Values of longitudinal speed of sound, volume per atom and elastic constant C13 in crystals that contain lithium

This table covers 13 crystals that contain lithium. Their longitudinal speed of sound, volume per atom and elastic constant C13 were obtained from calculations with SevenNet-0 in SevenNet 0.13.0.

| crystal | structure | longitudinal speed of sound (km/s) | volume per atom (Å³) | C13 (GPa) |
|---|---|---|---|---|
| LiNiO2 | P4/mmm | 6.892 | 8.5 | 86.7 |
| Li7HfO6 | R3 | 5.868 | 10.0 | 53.6 |
| Li2NbVO6 | R-3 | 7.357 | 10.3 | 81.5 |
| Li2TaSbO6 | R-3 | 6.378 | 10.8 | 94.9 |
| Li2ScInO4 | I-4m2 | 6.061 | 10.9 | 69.2 |
| Li2TaNbO6 | R-3 | 6.361 | 11.0 | 89.3 |
| Li2MgPbP2O8 | P-3 | 5.528 | 11.2 | 53.0 |
| Li2Ta3NbAg2O12 | R3 | 4.720 | 12.0 | 68.2 |
| LiBiO3 | R-3c | 4.915 | 12.7 | 66.4 |
| LiMg2Cd3O8 | R3m | 4.896 | 13.2 | 59.9 |
| Li3LaSbP | P3m1 | 4.388 | 20.6 | 31.7 |
| LiAlSe2 | R3m | 3.961 | 23.6 | 14.1 |
| LiBi | P4/mmm | 2.458 | 23.9 | 20.5 |

Li2NbVO6 shows the highest longitudinal speed of sound in the table (7.357 km/s), while LiBi shows the lowest longitudinal speed of sound (2.458 km/s). A higher longitudinal speed of sound tends to go with a smaller volume per atom, although not in every case. One departure from the trend concerns Li2TaSbO6 and Li7HfO6. The longitudinal speed of sound is 6.378 km/s for Li2TaSbO6 and 5.868 km/s for Li7HfO6, while the volume per atom is 10.8 Å³ and 10.0 Å³ respectively, so the volume per atom of Li2TaSbO6 is larger. Of the entries, 10 contain oxygen. Their longitudinal speed of sound averages 5.898 km/s, against 3.602 km/s for the others. These calculations do not show whether every crystal listed can actually be made. Some are known only on paper.